Crystals that contain lithium and their calculated volume per atom and density

Calculations with MACE-MPA-0 in MACE supply the volume per atom and density of 11 crystals that contain lithium, and these values make up the table below.

<table>
<tr><th>crystal</th><th>structure</th><th>volume per atom (Å³)</th><th>density (g/cm³)</th></tr>
<tr><td>Rb2LiLuCl6</td><td>R-3m</td><td>28.830</td><td>3.3</td></tr>
<tr><td>BaLiAgGeSe4</td><td>I-4</td><td>26.755</td><td>5.0</td></tr>
<tr><td>Ca2LiGa</td><td>Heusler</td><td>26.156</td><td>2.5</td></tr>
<tr><td>Li9Sn4</td><td>P6_3/mmc</td><td>19.015</td><td>3.6</td></tr>
<tr><td>Li6ZnCl8</td><td>Fm-3m</td><td>18.510</td><td>2.3</td></tr>
<tr><td>Li3Ga2Ag3</td><td>P-6m2</td><td>16.399</td><td>6.1</td></tr>
<tr><td>Li4TiNb3</td><td>Im-3m</td><td>14.868</td><td>4.9</td></tr>
<tr><td>LiMnPO4</td><td>I-4</td><td>13.176</td><td>2.8</td></tr>
<tr><td>Li2NbBiO6</td><td>P4/m</td><td>12.611</td><td>5.4</td></tr>
<tr><td>Li4C2SO5</td><td>C2</td><td>11.350</td><td>2.0</td></tr>
<tr><td>LiMnO2</td><td>R3m</td><td>10.011</td><td>3.9</td></tr>
</table>

The density ranges from 2.0 g/cm³ for Li4C2SO5 to 6.1 g/cm³ for Li3Ga2Ag3. No consistent connection between the density and the volume per atom can be discerned in these data. In what follows we use the fact that density is the mean atomic mass divided by the volume per atom. The mass is taken in u and the volume in Å³, and the quotient times 1.6605 is the density in g/cm³.